Crystals of three elements: calculated static permittivity, maximum zone-centre phonon frequency without LO shift, refractive index and volume per atom

Calculations with PBE, carried out in VASP 6.6.1, provide the static permittivity, maximum zone-centre phonon frequency without LO shift, refractive index and volume per atom of the 12 crystals of three elements listed below.

| crystal | structure | static relative permittivity | max. phonon at Γ, no LO shift (cm⁻¹) | long-wavelength refractive index | volume per atom (Å³) |
|---|---|---|---|---|---|
| K2PtCl4 | P4/mmm | 5.68 | 317 | 1.633 | 30.844 |
| Na3IO | Pm-3m | 8.28 | 293 | 1.915 | 21.282 |
| ZnBeS2 | P-4m2 | 8.51 | 550 | 2.365 | 17.189 |
| Rb2GeF6 | P-3m1 | 7.60 | 553 | 1.439 | 16.948 |
| YCuO2 | P6_3/mmc | 11.34 | 701 | 2.207 | 15.637 |
| SnPbO3 | R32 | 24.49 | 568 | 2.519 | 15.449 |
| CaZnO2 | P3m1 | 10.78 | 499 | 2.032 | 15.114 |
| Ca3PbF8 | Pm-3m | 11.54 | 378 | 1.590 | 14.982 |
| ZrHfO4 | P-42_1m | 34.42 | 764 | 2.207 | 12.886 |
| MgGeN2 | Pna2_1 | 9.38 | 746 | 2.243 | 12.063 |
| GaAlN2 | Pm | 9.69 | 781 | 2.271 | 11.193 |
| GaAlN2 | Pmc2_1 | 9.69 | 698 | 2.271 | 11.192 |

In general, crystals with a higher maximum zone-centre phonon frequency without LO shift have a smaller volume per atom, although the relation is not strict. This does not hold for Rb2GeF6 and Ca3PbF8. The maximum zone-centre phonon frequency without LO shift is 553 cm⁻¹ for Rb2GeF6 and 378 cm⁻¹ for Ca3PbF8, whereas the volume per atom is 16.948 Å³ for Rb2GeF6 and 14.982 Å³ for Ca3PbF8, so that the volume per atom of Rb2GeF6 is larger.